**Computed values of transverse speed of sound and Poisson's ratio: crystals that contain nitrogen**

Listed below are 10 crystals that contain nitrogen with their transverse speed of sound and Poisson's ratio, as obtained from MACE-MPA-0 calculations in MACE 0.3.16. Not all of the crystals listed are necessarily obtainable, and calculations of this kind cannot decide this. Some exist only on paper.

```
crystal     structure  transverse speed of sound (km/s)  Poisson's ratio
Ta3V3N4          P4mm                              3.11           0.3168
ZrCrN2          P-6m2                              3.55           0.3145
TaNbN2             Pc                              3.64           0.3104
Hf5NbN6         P-3m1                              3.11           0.3077
Y5GaN6          P-6m2                              3.11           0.3065
Ga2In3N5         R-3m                              3.35           0.2884
SrCa3Zn2N4       Amm2                              3.26           0.2785
ZrHfTiN3         P3m1                              3.91           0.2774
ScAlIn2N4        C2/m                              4.04           0.2629
AlGa4N5          C2/m                              4.29           0.2599
```

Where the Poisson's ratio is higher, the transverse speed of sound is mostly lower. An exception is ZrCrN2: its Poisson's ratio is higher than that of Y5GaN6 (0.3145 against 0.3065), but its transverse speed of sound is higher (3.55 km/s against 3.11 km/s).